### Degree of spin polarisation near the Fermi level and maximum atomic spin moment across a set of crystals of space group P4/mmm that contain oxygen

Using FLEUR with PBEsol, the degree of spin polarisation near the Fermi level and maximum atomic spin moment were calculated for 20 crystals of space group P4/mmm that contain oxygen. The table below shows what came out. The crystal structures used here were relaxed beforehand with a different method, PBE. The mean atomic mass is not a result of the calculations. It follows directly from the chemical formula.

| crystal | degree of spin polarisation (%) | max. spin moment of an atom (μB) | mean atomic mass (u) |
|---|---|---|---|
| Ba2MnNiO6 | 2.2 | 2.287 | 48.43 |
| Lu2VCrO6 | 29.1 | 2.288 | 54.89 |
| BaSrRu2O6 | 5.8 | 1.073 | 52.31 |
| NaNb2FeO6 | 74.3 | 3.318 | 36.06 |
| Ba2VSiO6 | 100.0 | 0.906 | 44.97 |
| Ba2VMoO6 | 25.0 | 0.874 | 51.75 |
| TaFePb2O6 | 51.0 | 3.448 | 74.72 |
| NbFeSn2O6 | 45.3 | 3.166 | 48.22 |
| LaYFe2O6 | 62.7 | 2.518 | 43.55 |
| Ba2NbFeO6 | 49.5 | 3.495 | 51.94 |
| SmY2ClO4 | 100.0 | 5.097 | 53.45 |
| Ba2ZrVO6 | 98.8 | 0.853 | 51.28 |
| Ba2HfVO6 | 99.6 | 0.864 | 60.01 |
| NbRuPb2O6 | 36.9 | 0.712 | 70.44 |
| Mn6Cu2CO | 12.3 | 3.023 | 48.47 |
| FePbO2 | 71.8 | 2.874 | 73.76 |
| DyBi2O4F | 98.8 | 4.924 | 82.93 |
| CaFeO2 | 61.7 | 2.779 | 31.98 |
| CdCoO2 | 98.6 | 2.617 | 50.84 |
| Ba2TaFeO6 | 55.9 | 3.490 | 60.74 |

Sorting the crystals by maximum atomic spin moment does not bring any order into the degree of spin polarisation near the Fermi level. In this table, the two properties are not clearly related.